We calculate the formation energy and lattice parameter a of 13 crystals of the NiAs type with SCAN, using VASP, and collect the results in the table below.

```
crystal  formation energy (eV/atom)  a (Å)
NbCu                           0.52   3.98
NiS                           −0.35   3.40
LiI                           −1.48   4.22
PbTe                          −0.37   4.52
PdTe                          −0.42   4.16
MgSe                          −1.42   3.84
AlN                           −1.38   2.83
NbN                           −1.34   2.96
RuSi                          −0.41   3.30
PtTe                          −0.30   4.21
HfN                           −1.95   3.12
SiC                            0.51   2.85
ZrN                           −1.96   3.18
```

We find no clear link between lattice parameter a and formation energy in these data. The 3 crystals that contain tellurium have a mean lattice parameter a of 4.30 Å, the others one of 3.37 Å. The lattice parameter a of AlN (2.83 Å) is close to that of SiC (2.85 Å), while their formation energies differ clearly: −1.38 eV/atom against 0.51 eV/atom. The lattice parameter a ranges from 2.83 Å for AlN to 4.52 Å for PbTe.